**Crystals of space group P6_3/mmc, computed formation energy and elastic constant C33**

The table lists the formation energy and elastic constant C33 of 10 crystals of space group P6_3/mmc, calculated with PET-OMat-S in UPET 0.3.1.

<table>
<tr><th>crystal</th><th>formation energy (eV/atom)</th><th>C33 (GPa)</th></tr>
<tr><td>Ni3Pd</td><td>0.046</td><td>312</td></tr>
<tr><td>ZrCuPb</td><td>-0.070</td><td>126</td></tr>
<tr><td>Ti2AlSn</td><td>-0.168</td><td>158</td></tr>
<tr><td>NiPdGe</td><td>-0.229</td><td>229</td></tr>
<tr><td>Ta3Al3C5</td><td>-0.331</td><td>327</td></tr>
<tr><td>Zr2RuC</td><td>-0.493</td><td>329</td></tr>
<tr><td>Nb4GeC3</td><td>-0.560</td><td>389</td></tr>
<tr><td>SrIrAs</td><td>-0.679</td><td>88</td></tr>
<tr><td>Ti2SnP</td><td>-0.819</td><td>178</td></tr>
<tr><td>BaZrS3</td><td>-1.765</td><td>94</td></tr>
</table>

In this set, the elastic constant C33 is no guide to the formation energy. BaZrS3 sits at the bottom in formation energy with -1.765 eV/atom. Ni3Pd sits at the top with 0.046 eV/atom.